The workflow computed minimum optical phonon frequency and volume per atom for 12 crystals of space group P3m1. It used PBE as the method and GPAW as the program. The results are collected in the following table.

```
crystal    min. optical phonon at Γ (cm⁻¹)  volume per atom (Å³)
AlBN2                                302.9                   8.4
InBN2                                149.2                  10.7
CdSiN2                               117.4                  12.4
ZnSnN2                                91.9                  14.0
CaGaSiH                              144.6                  17.5
GaAlAs2                               62.8                  23.8
AlGaInAs3                             44.5                  25.6
GaInAs2                               45.4                  26.7
AgSbTeSe                              41.6                  26.8
SiGe4Sn3                              30.4                  27.8
Cd4TeSeS2                             25.8                  29.2
AlGa2Sb3                              40.6                  30.0
```

The largest volume per atom in the table is that of AlGa2Sb3, 30.0 Å³. The smallest is that of AlBN2, 8.4 Å³. The minimum optical phonon frequency and the volume per atom mostly move in opposite directions. Where the minimum optical phonon frequency is higher, the volume per atom is usually smaller.

The tendency does not hold for every pair. For CaGaSiH, the minimum optical phonon frequency is higher than for CdSiN2 (144.6 cm⁻¹ and 117.4 cm⁻¹), but the volume per atom is larger (17.5 Å³ and 12.4 Å³). Averaged over the 4 crystals that contain nitrogen, the volume per atom is 11.4 Å³. Averaged over the others, it is 25.9 Å³.